### Overview of density and volume per atom for crystals of space group P-6m2 that contain selenium

For 20 crystals of space group P-6m2 that contain selenium, the table lists density and volume per atom. These are calculated values, obtained with PBE in VASP. The mean atomic mass follows from the formula alone and needs no calculation of this kind.

```json
[
  {"crystal": "Rb4BaSe3", "density (g/cm³)": 2.951, "mean atomic mass (u)": 90, "volume per atom (Å³)": 50.4},
  {"crystal": "GaSbTeSe2", "density (g/cm³)": 3.368, "mean atomic mass (u)": 95, "volume per atom (Å³)": 47.0},
  {"crystal": "GaBiTe2Se", "density (g/cm³)": 6.555, "mean atomic mass (u)": 123, "volume per atom (Å³)": 31.1},
  {"crystal": "Sn2Te3Se", "density (g/cm³)": 6.677, "mean atomic mass (u)": 117, "volume per atom (Å³)": 29.0},
  {"crystal": "ScSn3Se", "density (g/cm³)": 5.997, "mean atomic mass (u)": 96, "volume per atom (Å³)": 26.6},
  {"crystal": "ZnBeSe2", "density (g/cm³)": 3.724, "mean atomic mass (u)": 58, "volume per atom (Å³)": 25.9},
  {"crystal": "HfTeSe5", "density (g/cm³)": 6.454, "mean atomic mass (u)": 100, "volume per atom (Å³)": 25.8},
  {"crystal": "Se", "density (g/cm³)": 5.091, "mean atomic mass (u)": 79, "volume per atom (Å³)": 25.8},
  {"crystal": "ZrNbSe3", "density (g/cm³)": 5.525, "mean atomic mass (u)": 84, "volume per atom (Å³)": 25.3},
  {"crystal": "LuSeBr", "density (g/cm³)": 7.424, "mean atomic mass (u)": 111, "volume per atom (Å³)": 24.9},
  {"crystal": "SnSe5", "density (g/cm³)": 5.832, "mean atomic mass (u)": 86, "volume per atom (Å³)": 24.4},
  {"crystal": "GeSe5", "density (g/cm³)": 5.558, "mean atomic mass (u)": 78, "volume per atom (Å³)": 23.3},
  {"crystal": "GaBiSe4", "density (g/cm³)": 7.230, "mean atomic mass (u)": 99, "volume per atom (Å³)": 22.8},
  {"crystal": "LaPSe4", "density (g/cm³)": 5.938, "mean atomic mass (u)": 81, "volume per atom (Å³)": 22.6},
  {"crystal": "As3Se2", "density (g/cm³)": 5.705, "mean atomic mass (u)": 77, "volume per atom (Å³)": 22.3},
  {"crystal": "ZnSe7", "density (g/cm³)": 5.889, "mean atomic mass (u)": 77, "volume per atom (Å³)": 21.8},
  {"crystal": "ScTiSe", "density (g/cm³)": 4.881, "mean atomic mass (u)": 57, "volume per atom (Å³)": 19.5},
  {"crystal": "Nb2SnSe", "density (g/cm³)": 8.244, "mean atomic mass (u)": 96, "volume per atom (Å³)": 19.3},
  {"crystal": "ZnBeSe", "density (g/cm³)": 5.142, "mean atomic mass (u)": 51, "volume per atom (Å³)": 16.5},
  {"crystal": "Be2SeO2", "density (g/cm³)": 3.384, "mean atomic mass (u)": 26, "volume per atom (Å³)": 12.7}
]
```

There is a general tendency for the mean atomic mass to be higher where the density is higher. The trend breaks down for As3Se2 and GaSbTeSe2. Although As3Se2 has the higher density of the two (5.705 g/cm³ and 3.368 g/cm³), its mean atomic mass is lower than that of GaSbTeSe2 (77 u and 95 u). The lower density of GaSbTeSe2 despite its heavier atoms comes down to volume. Each atom occupies 47.0 Å³, while in As3Se2 the figure is 22.3 Å³. ZnSe7 is another exception: its density is higher than that of Rb4BaSe3 (5.889 g/cm³ against 2.951 g/cm³), yet its mean atomic mass is lower (77 u against 90 u). You might expect Rb4BaSe3 to be denser than ZnSe7, given its heavier atoms. It isn't, because they are spread out more (50.4 Å³ per atom against 21.8 Å³).

As is usual with PBE, volumes come out a little larger than measured, which makes the densities slightly too low.